Calculated lattice parameter a and density of states near the Fermi level of crystals with the Heusler structure

The table gives the lattice parameter a and density of states near the Fermi level of 7 crystals with the Heusler structure, all of which I computed at the LDA level using GPAW.

| crystal | a (Å) | DOS within 0.2 eV of the Fermi level (states/eV per atom) |
|---|---|---|
| Ti2NiMo | 6.019 | 0.54 |
| LiGaAg2 | 6.164 | 0.26 |
| LiAlAg2 | 6.167 | 0.26 |
| Li2CuBi | 6.320 | 0.33 |
| Li2AuBi | 6.475 | 0.30 |
| Li2AgBi | 6.513 | 0.30 |
| LuPd2Pb | 6.639 | 0.44 |

I find no clear relation between the density of states near the Fermi level and the lattice parameter a in this set. The mean density of states near the Fermi level is 0.27 states/eV per atom for the 3 crystals that contain silver and 0.40 states/eV per atom for those that do not.